Results for Grüneisen parameter, elastic constant C12, linear thermal expansion coefficient at 300 K and entropy at 298 K of crystals with the bcc structure

The table lists the Grüneisen parameter, elastic constant C12, linear thermal expansion coefficient at 300 K and entropy at 298 K of 6 crystals with the bcc structure, as calculated with PET-OMAD-S in UPET.

| crystal | Grüneisen parameter at 300 K | C12 (GPa) | linear thermal expansion at 300 K (×10⁻⁶/K) | entropy at 298 K (J/(K·mol of atoms)) |
|---|---|---|---|---|
| W | 1.819 | 222.52 | 5.18 | 33.81 |
| Mo | 1.703 | 175.31 | 5.53 | 29.19 |
| Cr | 1.916 | 155.38 | 8.58 | 22.98 |
| Nb | 1.606 | 122.96 | 8.25 | 37.33 |
| Li | 0.837 | 13.12 | 39.24 | 28.10 |
| Sr | 1.381 | 9.59 | 31.80 | 52.87 |

The lowest elastic constant C12 was calculated for Sr and the highest for W, with values of 9.59 GPa and 222.52 GPa respectively. Where the linear thermal expansion coefficient at 300 K is larger, the elastic constant C12 is mostly lower. Against the trend, a larger linear thermal expansion coefficient at 300 K is found for Cr than for Nb (8.58 ×10⁻⁶/K and 8.25 ×10⁻⁶/K), whereas the elastic constant C12 of Cr is higher: 155.38 GPa, compared with 122.96 GPa.